For 10 crystals of space group P4mm we have calculated the volume per atom, formation energy and density of states near the Fermi level with LDA, using VASP 6.6.1, and the results are collected in the following table. We should add that the mean atomic mass does not come from the calculations, since it is fixed by the chemical formula alone.

| crystal | volume per atom (Å³) | mean atomic mass (u) | formation energy (eV/atom) | DOS within 0.2 eV of the Fermi level (states/eV per atom) |
|---|---|---|---|---|
| Mg2Co3Ni3C2 | 10.25 | 42.6 | -0.1931 | 0.62 |
| Hf2TaNbCN3 | 10.91 | 85.6 | -1.5512 | 0.35 |
| HfTiRu2N2 | 12.00 | 76.1 | -0.1787 | 1.17 |
| TiFeNiRe | 12.30 | 87.2 | -0.0805 | 1.27 |
| Al3NiRhRu | 12.47 | 57.3 | -0.8398 | 0.28 |
| Co3Pd3Sb2 | 13.72 | 92.4 | -0.1564 | 0.73 |
| BaSrPb2O6 | 15.47 | 73.5 | -2.0346 | 0.28 |
| Ta3Ag3Sn2 | 17.65 | 138.0 | 0.0654 | 0.54 |
| Hf3Ag3Sn2 | 18.90 | 137.1 | -0.2198 | 0.33 |
| BaScAg2Sb4 | 24.86 | 110.6 | -0.5208 | 0.55 |

The volume per atom is largest for BaScAg2Sb4, where it reaches 24.86 Å³, and smallest for Mg2Co3Ni3C2, where it comes to 10.25 Å³. The table suggests that the volume per atom generally follows the mean atomic mass: crystals whose mean atomic mass is higher mostly have a volume per atom that is larger too. Hf2TaNbCN3 is one case that doesn't fit. Its mean atomic mass of 85.6 u is higher than the 57.3 u of Al3NiRhRu. Its volume per atom of 10.91 Å³ is smaller than the 12.47 Å³ of Al3NiRhRu. The 3 crystals that contain silver have a mean volume per atom of 20.47 Å³, while the remaining ones average 12.45 Å³.